### Crystals of space group P-6m2 and their calculated maximum zone-centre phonon frequency without LO shift and mean nearest-neighbour distance

For 11 crystals of space group P-6m2, the maximum zone-centre phonon frequency without LO shift and mean nearest-neighbour distance were calculated with PET-OMat-S, using UPET 0.3.1. The results are given in the table below.

| crystal | max. phonon at Γ, no LO shift (cm⁻¹) | mean nearest-neighbour distance (Å) |
|---|---|---|
| TiTa8AlC6 | 688.23 | 2.2915 |
| Ti2MoSiC2 | 659.46 | 2.2109 |
| Cr4GaSiC2 | 654.67 | 2.1193 |
| BaMn2CdO6 | 645.66 | 2.0972 |
| Y2MoN2O2 | 605.05 | 2.1885 |
| SrAlSi | 425.17 | 2.7822 |
| Ta2Nb3P5 | 401.32 | 2.5478 |
| MgNi4Ge | 375.33 | 2.4028 |
| Ni2CuRu | 277.36 | 2.5332 |
| FePt9 | 270.21 | 2.7313 |
| Ga6CuPt | 179.40 | 2.6153 |

Among these crystals, the mean nearest-neighbour distance of SrAlSi is the largest, at 2.7822 Å. That of BaMn2CdO6 is the smallest, at 2.0972 Å. As a general tendency, the maximum zone-centre phonon frequency without LO shift is lower where the mean nearest-neighbour distance is larger. An exception is found in TiTa8AlC6 and BaMn2CdO6: although the mean nearest-neighbour distance of TiTa8AlC6 is larger (2.2915 Å against 2.0972 Å), its maximum zone-centre phonon frequency without LO shift is higher than that of BaMn2CdO6 (688.23 cm⁻¹ against 645.66 cm⁻¹).